Here you will find 13 point defects in crystals that contain oxygen, each with its maximum atomic spin moment and gap between filled and empty levels as calculated in the unnamed code at the DD-r2SCANH level. All calculations start from structures that had already been relaxed with r2SCAN.

| crystal | crystal structure | defect | max. spin moment of an atom (μB) | gap between filled and empty levels (eV) |
|---|---|---|---|---|
| GaAgO2 | Pna2_1 | Zn-doped, cell of 32 atoms | 0.31 | 0.612 |
| LiNbO3 | R3c | P-doped, cell of 40 atoms | 0.46 | 2.532 |
| SnO2 | rutile | 6.25% As | 0.47 | 2.041 |
| HfO2 | Pca2_1 | 12.5% Y | 0.50 | 1.020 |
| MoO3 | P2_1/c | P-doped, cell of 32 atoms | 0.60 | 2.474 |
| CaTiGeO5 | C2/c | Ta-doped, cell of 32 atoms | 0.61 | 1.715 |
| SrMoO4 | I4_1/a | Ti-doped, cell of 24 atoms | 0.80 | 3.631 |
| BaZrO3 | I4/mcm | V-doped, cell of 40 atoms | 0.88 | 3.954 |
| Ca2SnO4 | Pbam | C-doped, cell of 56 atoms | 1.25 | 3.940 |
| ZrSiO4 | I4_1/amd | Cr-doped, cell of 48 atoms | 1.65 | 5.009 |
| Ta2NiO6 | P4_2/mnm | Al-doped, cell of 36 atoms | 1.75 | 0.000 |
| ZnO | wurtzite | Co-doped, cell of 48 atoms | 2.62 | 2.872 |
| BiFeO3 | R3c | Ta-doped, cell of 30 atoms | 4.00 | 0.159 |

Looking at the gap between filled and empty levels, Al-doped Ta2NiO6 is at the low end of the table with 0.000 eV and Cr-doped ZrSiO4 at the high end with 5.009 eV. The gap between filled and empty levels and the maximum atomic spin moment vary largely independently of each other across the table.